Each row is one of 17 crystals of two elements. The columns give the density and volume per atom. These are calculated values, obtained with r2SCAN+SOC in the unnamed code.

```
crystal  structure  density (g/cm³)  volume per atom (Å³)
OsB2      P6_3/mmc             13.0                  9.04
GaN      rock salt              7.4                  9.37
AsF3         Fm-3m              5.6                  9.73
ZnO       P6_3/mmc              6.0                 11.32
Mo2C     CdI2 type              9.0                 12.49
V7Pt         Im-3m              8.6                 13.33
WSi2        I4/mmm              9.9                 13.41
W3Ge4       I4/mmm             13.2                 15.12
TaP       P6_3/mmc             11.1                 15.91
TaGe2       P6_222             11.3                 16.03
Nb2P3        P-6m2              5.4                 17.01
ThIr5       P6/mmm             18.7                 17.62
In3Ir2       P-3m1             12.4                 19.45
ZnSe      wurtzite              5.3                 22.76
ZrTe     NiAs type              7.5                 24.12
In5Ag       P4/mmm              7.8                 24.28
CsBr     CsCl type              4.4                 40.41
```

Among these crystals, the volume per atom of CsBr is largest, at 40.41 Å³. The volume per atom of OsB2 is smallest, at 9.04 Å³. The density does not follow the volume per atom in any clear way in these data. Density is the mean atomic mass divided by the volume per atom. With mass in u and volume in Å³, multiply by 1.6605 to get g/cm³.